The minimum direct gaps of crystals of space group P-43m that contain bromine

The table collects calculated minimum direct gaps for 6 crystals of space group P-43m that contain bromine. The method was PBE0, and the program VASP 6.6.1. Before these calculations, the structures were relaxed with PBEsol. The column for mean atomic mass is included for comparison. It is fixed by the formula rather than obtained from the calculations.

```
crystal   minimum direct gap (eV)  mean atomic mass (u)
Mg4GeBr4                     2.07                  54.4
Cu4BrN                       2.82                  58.0
Ca4GeBr4                     1.62                  61.4
Zn4GeBr4                     1.78                  72.6
Sr4GeBr4                     1.28                  82.5
Ba4GeBr4                     1.18                 104.6
```

On the whole, the minimum direct gap is smaller where the mean atomic mass is higher, though the tendency is not without exceptions. The tendency has exceptions. One is Cu4BrN, which has a higher mean atomic mass than Mg4GeBr4 (58.0 u against 54.4 u) but a minimum direct gap of 2.82 eV, larger than the 2.07 eV of Mg4GeBr4. The minimum direct gap ranges from 1.18 eV for Ba4GeBr4 to 2.82 eV for Cu4BrN.